**Density, formation energy and volume per atom for crystals of space group P4mm**

For 7 crystals of space group P4mm, I calculated the density, formation energy and volume per atom with PBE, using VASP. The values are collected below.

```
crystal,density (g/cm³),formation energy (eV/atom),volume per atom (Å³)
Ba3SrSc2Nb2O12,5.65,-3.074,14.2
Ti2SnPbO6,6.11,-2.330,14.1
YCoO3,5.88,-2.106,11.1
AuBiO2,11.05,-0.335,16.5
SrTaRu2Si2,7.23,-0.293,20.2
TiAlNiAg,6.72,-0.289,14.9
TiTaNb2,9.64,0.037,17.9
```

The formation energy and the density broadly rise together. Crystals with a higher formation energy mostly also have a higher density. An exception is TiAlNiAg: its formation energy (−0.289 eV/atom) is higher than that of AuBiO2 (−0.335 eV/atom), yet its density (6.72 g/cm³) is lower than that of AuBiO2 (11.05 g/cm³).

Averaged over the 4 crystals that contain oxygen, the formation energy is −1.961 eV/atom. For the rest of the table the mean is −0.182 eV/atom. At the upper end of the formation energy values is TiTaNb2 with 0.037 eV/atom. At the lower end is Ba3SrSc2Nb2O12 with −3.074 eV/atom.

PBE usually gives volumes slightly larger than measured, and therefore densities slightly too low.